### Table of effective hole mass and minimum direct gap for crystals that contain mercury

Calculated with PBEsol in SIESTA, the effective hole mass and minimum direct gap of 8 crystals that contain mercury are collected in the table below. Relaxation of the structures had been done with r2SCAN in advance.

```
crystal            hole mass (mₑ)  minimum direct gap (eV)
MgCd2Hg3S6 (P3m1)            0.19                     0.39
HgPb3Se4 (R-3m)              0.38                     0.50
Zn4HgTe5 (R3m)               0.17                     0.50
Hg2Pb4SeS5 (P3m1)            0.87                     0.56
Mg4Hg2SeS5 (P3m1)            0.28                     0.57
In2HgS4 (I-4)                0.39                     1.26
Ga2HgS4 (I-4)                0.43                     1.77
Ba2HgB2O6 (R-3m)             1.39                     1.84
```

Minimum direct gap ranges from 0.39 eV for MgCd2Hg3S6 to 1.84 eV for Ba2HgB2O6. The table shows a tendency for a larger effective hole mass to go along with a larger minimum direct gap.

One exception is Hg2Pb4SeS5: its effective hole mass is larger than that of In2HgS4 (0.87 mₑ against 0.39 mₑ), yet its minimum direct gap is smaller (0.56 eV against 1.26 eV). Averaged over the 3 crystals that contain selenium, the minimum direct gap is 0.54 eV. For the rest it is 1.15 eV.